The table below lists the electron affinity, ionisation energy and minimum direct gap of 10 films with (100) faces. All values were calculated with revPBE in GPAW 26.7.0. Structural relaxation had been carried out separately, with PBE, prior to these calculations.

| crystal | crystal structure | film | electron affinity (eV) | ionisation energy (eV) | minimum direct gap (eV) |
|---|---|---|---|---|---|
| GeO2(100) | rutile | 11.2 Å | 6.30 | 8.2 | 1.864 |
| TiO2(100) | Pbcn | 4.6 Å | 4.66 | 7.8 | 3.142 |
| HfO2(100) | Pca2_1 | 7.9 Å | 2.72 | 6.9 | 4.197 |
| Al2O3(100) | C2/m | 11.6 Å | 2.43 | 6.8 | 4.491 |
| ZrO2(100) | P4_2/nmc | 3.6 Å | 2.49 | 6.1 | 3.720 |
| Li3AgBrCl3(100) | I4mm | 12.9 Å | 2.97 | 5.7 | 3.413 |
| AlGa4P5(100) | Imm2 | 3.9 Å | 3.56 | 5.7 | 2.093 |
| Al4GaAs2P3(100) | Imm2 | 7.9 Å | 4.08 | 5.5 | 1.412 |
| Ga3As2P(100) | Imm2 | 8.0 Å | 3.71 | 5.0 | 1.424 |
| AlGa2P2N(100) | Imm2 | 5.5 Å | 4.60 | 4.9 | 0.467 |

A tendency was apparent for the electron affinity to be smaller in crystals whose minimum direct gap was larger. A comparison of TiO2(100) and Ga3As2P(100) gave a contrary result: TiO2(100) had a larger minimum direct gap (3.142 eV, against 1.424 eV for Ga3As2P(100)), but its electron affinity was larger (4.66 eV, against 3.71 eV). The largest electron affinity in the table was found for GeO2(100) (6.30 eV), the smallest for Al2O3(100) (2.43 eV).